Take 18 crystals that contain mercury. Their band gaps were worked out with r2SCANh in VASP 6.6.1, and that is what the table shows. The starting point is a set of structures relaxed with PBEsol, a different method from the one behind these results. We didn't calculate the mean atomic mass. You can read it off the chemical formula.

```
crystal               mean atomic mass (u)  band gap (eV)
Zn3HgSe2S2 (Amm2)                       77            1.9
Li2HgSiTeSe3 (Cc)                       76            1.9
Li2HgSiTeSe3 (Cm)                       76            1.8
Mg6Cd2Hg2TeSeS8 (Pm)                    62            1.5
LiGaHg2Te4 (I-4)                       124            1.3
Cd3HgTe4 (P-43m)                       131            1.3
HgN2 (C2/m)                             76            1.2
Cd4HgTe5 (R3m)                         129            1.1
Mg2Hg2SeS3 (P3m1)                       78            1.1
Cd2HgSe3 (P3m1)                        110            0.8
HgCdTe2 (P-4m2)                        142            0.8
ZnHgSe2 (R3m)                          106            0.8
Cd2Hg2SeS3 (P3m1)                      100            0.8
HgCdSe2 (P-4m2)                        118            0.7
HgCdSe2 (Cm)                           118            0.6
GaCuHg2Te4 (I-4)                       131            0.6
GaAgHg2Te4 (I-4)                       136            0.5
CdHg3Te4 (P-43m)                       153            0.4
```

The 3 crystals that contain lithium have a mean band gap of 1.7 eV, while the others average 0.9 eV. If you sort by band gap, the mean atomic masses tend to drop as you go, so a larger band gap mostly goes with a lower mean atomic mass. Compare Cd3HgTe4 with ZnHgSe2. The band gap is larger for Cd3HgTe4 (1.3 eV against 0.8 eV), but the mean atomic mass of Cd3HgTe4 is higher (131 u against 106 u).

Whether all of these crystals can be made is not something this kind of calculation shows, and some of them exist only on paper.